Elastic constant C13, density, elastic constant C12 and formation energy for a set of crystals of four elements

We calculated the elastic constant C13, density, elastic constant C12 and formation energy of 15 crystals of four elements with r2SCAN. The runs were done in the unnamed plane-wave code. The table shows the results.

| crystal | C13 (GPa) | density (g/cm³) | C12 (GPa) | formation energy (eV/atom) |
|---|---|---|---|---|
| MgZn3C4N8 (R-3m) | 77 | 3.706 | 65.97 | -0.29 |
| KNa2AuO2 (I4mm) | 37 | 4.788 | 16.74 | -1.19 |
| MgGaInTe4 (I-4) | 21 | 4.998 | 21.02 | -0.62 |
| AlGa5SbAs5 (P3m1) | 27 | 5.080 | 42.85 | -0.41 |
| ZnCu2SiSe4 (I-4) | 59 | 5.269 | 56.00 | -0.49 |
| NbVCS (R3m) | 159 | 6.108 | 48.43 | -0.86 |
| Li2NbBiO6 (R-3) | 99 | 6.120 | 57.52 | -2.04 |
| ZnCdHgTe3 (P3m1) | 28 | 6.374 | 31.05 | -0.42 |
| Al4Co2CuRu (I4/mmm) | 144 | 6.652 | 94.30 | -0.53 |
| Nb4Si2CN (P-3m1) | 185 | 6.818 | 158.48 | -0.70 |
| SrGe2PbO6 (P4/mmm) | 132 | 7.970 | 131.08 | -1.96 |
| Al6Co3PtRu2 (P4/mmm) | 137 | 8.118 | 142.57 | -0.68 |
| ZrHfTi2N4 (I-4m2) | 126 | 8.127 | 130.43 | -1.89 |
| ZrHf2TiN4 (I-4m2) | 120 | 10.158 | 122.17 | -1.89 |
| CuPtIrRu (P4mm) | 193 | 16.738 | 123.12 | -0.04 |

Crystals with a higher elastic constant C13 mostly have a higher elastic constant C12. One exception is NbVCS. It has a higher elastic constant C13 than ZrHf2TiN4 (159 GPa against 120 GPa), but a lower elastic constant C12 (48.43 GPa against 122.17 GPa).

A further exception is Al4Co2CuRu compared with ZrHfTi2N4. The elastic constant C13 of Al4Co2CuRu is higher, 144 GPa compared with 126 GPa. Yet its elastic constant C12, 94.30 GPa, is lower than the 130.43 GPa of ZrHfTi2N4. Mean elastic constant C13 of the 3 crystals that contain ruthenium: 158 GPa. Mean elastic constant C13 of the others: 89 GPa.